## Crystals of space group Cm: mean nearest-neighbour distance, maximum zone-centre phonon frequency without LO shift and density

Here we look at 17 crystals of space group Cm. For each one, PET-OMat-S calculations in UPET gave the mean nearest-neighbour distance, maximum zone-centre phonon frequency without LO shift and density shown in the table.

```json
[
  {"crystal": "Ta4Nb2N3", "mean nearest-neighbour distance (Å)": 2.1578, "max. phonon at Γ, no LO shift (cm⁻¹)": 612.9, "density (g/cm³)": 12.93},
  {"crystal": "CoCu5Pt", "mean nearest-neighbour distance (Å)": 2.5320, "max. phonon at Γ, no LO shift (cm⁻¹)": 246.3, "density (g/cm³)": 10.98},
  {"crystal": "HfW2SnN4O4", "mean nearest-neighbour distance (Å)": 1.9567, "max. phonon at Γ, no LO shift (cm⁻¹)": 903.5, "density (g/cm³)": 7.67},
  {"crystal": "GeSn3C2", "mean nearest-neighbour distance (Å)": 2.2963, "max. phonon at Γ, no LO shift (cm⁻¹)": 539.6, "density (g/cm³)": 6.22},
  {"crystal": "HfVO4", "mean nearest-neighbour distance (Å)": 1.8995, "max. phonon at Γ, no LO shift (cm⁻¹)": 860.2, "density (g/cm³)": 5.97},
  {"crystal": "Ga3Sb3As2N4", "mean nearest-neighbour distance (Å)": 2.1134, "max. phonon at Γ, no LO shift (cm⁻¹)": 620.2, "density (g/cm³)": 5.80},
  {"crystal": "SiGe2Pb", "mean nearest-neighbour distance (Å)": 2.5125, "max. phonon at Γ, no LO shift (cm⁻¹)": 411.3, "density (g/cm³)": 5.79},
  {"crystal": "Y2In3BN6", "mean nearest-neighbour distance (Å)": 2.0030, "max. phonon at Γ, no LO shift (cm⁻¹)": 1167.9, "density (g/cm³)": 5.72},
  {"crystal": "YSc2InN4", "mean nearest-neighbour distance (Å)": 2.2779, "max. phonon at Γ, no LO shift (cm⁻¹)": 578.9, "density (g/cm³)": 5.70},
  {"crystal": "In2B3P2N3", "mean nearest-neighbour distance (Å)": 1.7628, "max. phonon at Γ, no LO shift (cm⁻¹)": 1016.0, "density (g/cm³)": 5.11},
  {"crystal": "CoNi2RuSi8", "mean nearest-neighbour distance (Å)": 2.3401, "max. phonon at Γ, no LO shift (cm⁻¹)": 372.1, "density (g/cm³)": 5.09},
  {"crystal": "Ba4Y2ScSbSe10", "mean nearest-neighbour distance (Å)": 2.8726, "max. phonon at Γ, no LO shift (cm⁻¹)": 300.4, "density (g/cm³)": 5.02},
  {"crystal": "SiSn2C3", "mean nearest-neighbour distance (Å)": 1.8942, "max. phonon at Γ, no LO shift (cm⁻¹)": 1410.4, "density (g/cm³)": 4.80},
  {"crystal": "Ga5SbAs2P4", "mean nearest-neighbour distance (Å)": 2.4187, "max. phonon at Γ, no LO shift (cm⁻¹)": 352.3, "density (g/cm³)": 4.46},
  {"crystal": "Cs4SnPbSe6", "mean nearest-neighbour distance (Å)": 2.9407, "max. phonon at Γ, no LO shift (cm⁻¹)": 246.7, "density (g/cm³)": 4.22},
  {"crystal": "AlB3SbN3", "mean nearest-neighbour distance (Å)": 1.6828, "max. phonon at Γ, no LO shift (cm⁻¹)": 1153.0, "density (g/cm³)": 3.66},
  {"crystal": "Al8Si3C3", "mean nearest-neighbour distance (Å)": 2.1522, "max. phonon at Γ, no LO shift (cm⁻¹)": 761.3, "density (g/cm³)": 2.50}
]
```

The highest maximum zone-centre phonon frequency without LO shift in the table belongs to SiSn2C3 (1410.4 cm⁻¹), the lowest to CoCu5Pt (246.3 cm⁻¹). There is a clear tendency in the table. Crystals whose mean nearest-neighbour distance is larger usually have a maximum zone-centre phonon frequency without LO shift that is lower. An exception is Y2In3BN6: its mean nearest-neighbour distance is larger than that of HfVO4 (2.0030 Å against 1.8995 Å), yet its maximum zone-centre phonon frequency without LO shift is higher (1167.9 cm⁻¹ against 860.2 cm⁻¹). Likewise, SiSn2C3 has a larger mean nearest-neighbour distance than AlB3SbN3 (1.8942 Å and 1.6828 Å), while its maximum zone-centre phonon frequency without LO shift is higher (1410.4 cm⁻¹ and 1153.0 cm⁻¹). A similar mean nearest-neighbour distance does not mean a similar maximum zone-centre phonon frequency without LO shift. HfVO4 and SiSn2C3 have a mean nearest-neighbour distance of 1.8995 Å and 1.8942 Å, but a maximum zone-centre phonon frequency without LO shift of 860.2 cm⁻¹ and 1410.4 cm⁻¹.